# Crystals of space group I2_12_12_1: effective electron mass, density and band gap

For 7 crystals of space group I2_12_12_1, effective electron mass, density and band gap were calculated with LDA, using CP2K. The results are tabulated below. With LDA, volumes usually come out slightly below measured values, and densities slightly above.

```
crystal   electron mass (mₑ)  density (g/cm³)  band gap (eV)
GaAgSeS                0.075            5.444          0.509
MgPbAsP                0.036            5.284          0.317
AlGaSbAs               0.124            4.866          0.706
AlAgSeS                0.163            4.703          1.451
MgSnAsP                0.090            4.060          0.987
MgGeAsP                0.124            3.713          1.249
MgSiAsP                0.317            3.040          1.301
```

At the top of the density range is GaAgSeS with 5.444 g/cm³. At the bottom is MgSiAsP with 3.040 g/cm³. A larger band gap generally goes with a lower density, though not in every case. Compare AlAgSeS and MgGeAsP: band gap is 1.451 eV and 1.249 eV, density is 4.703 g/cm³ and 3.713 g/cm³. So AlAgSeS has the larger band gap but the higher density. For the 4 crystals that contain phosphorus, the mean density comes to 4.024 g/cm³. The other crystals give 5.004 g/cm³.